Net spin moment per atom and band gap of crystals that contain neodymium

Unnamed-code calculations with HSE06 give the net spin moment per atom and band gap listed here for 7 crystals that contain neodymium. The structures used here are PBE relaxations. Unlike the other columns, mean atomic mass needs no calculation beyond the formula.

```
crystal    structure  net moment per atom (μB)  mean atomic mass (u)  band gap (eV)
NaNdO2      I4_1/amd                     0.750                    50           3.80
NaNdS2          R-3m                     0.750                    58           3.16
NdTe       rock salt                     1.636                   136           0.00
Nd2PdO4       I4/mmm                     0.864                    66           0.00
Nd2CuO4       I4/mmm                     0.948                    59           0.00
NdSe       rock salt                     1.620                   112           0.00
SrNd4PbO8       Amm2                     0.857                    71           3.97
```

- A larger net spin moment per atom is mostly found in crystals whose mean atomic mass is higher.
- An exception: SrNd4PbO8 has a higher mean atomic mass than Nd2CuO4 (71 u against 59 u), while its net spin moment per atom is smaller (0.857 μB against 0.948 μB).
- Among the 4 crystals that contain oxygen, the mean net spin moment per atom is 0.855 μB. Among the others it is 1.335 μB.